### Band gap and effective hole mass of crystals that contain sodium

For 10 crystals that contain sodium, this entry gives band gap and effective hole mass as obtained from PBE calculations in ABINIT 10.8.3.

| crystal | structure | band gap (eV) | hole mass (mₑ) |
|---|---|---|---|
| NaLiTaNbO6 | R3 | 3.3 | 3.0 |
| NaLi6BiO6 | R-3m | 1.3 | 1.8 |
| NaCl | rock salt | 5.0 | 1.4 |
| Na2AlGaO4 | P-3m1 | 1.3 | 1.4 |
| Na6SbPS8 | P-4 | 1.8 | 1.2 |
| Na3SbS4 | P-42_1c | 1.9 | 1.1 |
| NaSn2BiO6 | P4mm | 1.4 | 1.1 |
| Na2BiSbO4 | C2 | 1.2 | 1.0 |
| NaLi5Sb2 | P3m1 | 0.7 | 0.4 |
| Na3Li3Sb2 | P3m1 | 0.9 | 0.3 |

In most cases, a crystal whose effective hole mass is larger also has a larger band gap. Compared with Na3SbS4, NaLi6BiO6 has a larger effective hole mass, 1.8 mₑ against 1.1 mₑ. Even so, its band gap of 1.3 eV is smaller than that of Na3SbS4, 1.9 eV. In this set the band gap is largest for NaCl (5.0 eV) and smallest for NaLi5Sb2 (0.7 eV).